The following 16 crystals that contain tin were calculated with PET-OMAD-S in UPET 0.3.1, and the table gives their Debye temperature and minimum optical phonon frequency. Mean atomic masses follow from the formula of each crystal and are not results of the calculations.

| crystal | structure | elastic Debye temperature (K) | min. optical phonon at Γ (cm⁻¹) | mean atomic mass (u) |
|---|---|---|---|---|
| Ge3SnS4 | C2/m | 306 | -70.2 | 58.1 |
| Ge3SnTe4 | C2/m | 236 | -48.3 | 105.9 |
| InAuSn | Amm2 | 104 | 26.8 | 143.5 |
| PtSnTe4 | P2/m | 167 | 35.6 | 137.4 |
| SnPb2Te2S | P-3m1 | 184 | 41.1 | 136.7 |
| SnPb6S7 | R-3 | 209 | 44.5 | 113.3 |
| Cu3PtSn4 | P2/m | 244 | 49.2 | 107.6 |
| Ge5Sn | I-4m2 | 273 | 53.0 | 80.3 |
| PtSn3SeS7 | R3m | 246 | 55.3 | 71.2 |
| CdSn2Se2S | P3m1 | 213 | 58.7 | 90.0 |
| Cd2SiSnP4 | I-4 | 315 | 58.7 | 61.9 |
| HfSnS4 | P2_1 | 289 | 69.9 | 70.9 |
| Si4GeSn | I-4m2 | 371 | 70.6 | 50.6 |
| Si2SnN4 | P2_1/m | 543 | 92.5 | 33.0 |
| Si9Sn | I-4 | 466 | 111.7 | 37.1 |
| WSnO4 | Cmmm | 497 | 133.6 | 61.1 |

In general, the Debye temperature is lower where the mean atomic mass is higher. The relation is a tendency, not a rule. A counterexample is Cu3PtSn4 against CdSn2Se2S: its mean atomic mass is higher (107.6 u against 90.0 u), but its Debye temperature of 244 K is higher than the 213 K of CdSn2Se2S.

The mean atomic mass of Cd2SiSnP4 (61.9 u) is close to that of WSnO4 (61.1 u), while their Debye temperatures differ markedly: 315 K against 497 K. The 4 crystals that contain silicon have a mean Debye temperature of 424 K. For the others the mean is 247 K.

A negative value in this table stands for an imaginary phonon frequency and means that the structure is unstable in this form.